Here I collect 7 films that contain nitrogen together with their ionisation energy, band gap and electron affinity. All values come from my own PBE+D3 calculations in VASP 6.6.1. For the structures I relied on a prior relaxation with PBE, a separate method from the one behind these numbers.

```
crystal        crystal structure   film  ionisation energy (eV)  band gap (eV)  electron affinity (eV)
Si3N4(0001)               P6_3/m  7.3 Å                    5.76          1.846                     3.9
Sn3N4(0001)               P6_3/m  3.5 Å                    6.05          1.138                     4.9
ZnSiN2(11-20)                R3m  9.3 Å                    5.40          1.129                     4.3
MgGeN2(11-20)               P3m1  9.7 Å                    4.85          0.704                     4.1
SiGeN2O(010)                  Cm  4.5 Å                    6.29          0.678                     5.6
InAlN2(11-20)               P3m1  5.0 Å                    5.10          0.671                     4.4
Si2GeN4(010)              P2_1/m  4.5 Å                    5.94          0.570                     5.4
```

Of the crystals in the table, SiGeN2O(010) has the largest electron affinity (5.6 eV) and Si3N4(0001) the smallest (3.9 eV). As a rough rule, the larger the electron affinity, the higher the ionisation energy, with some exceptions.

Compare InAlN2(11-20) and Si3N4(0001). The electron affinity is 4.4 eV for InAlN2(11-20) and 3.9 eV for Si3N4(0001), the ionisation energy 5.10 eV and 5.76 eV. Here the crystal with the larger electron affinity has the lower ionisation energy, contrary to the trend. The mean electron affinity is 5.0 eV for the 3 crystals that contain germanium and 4.4 eV for all others.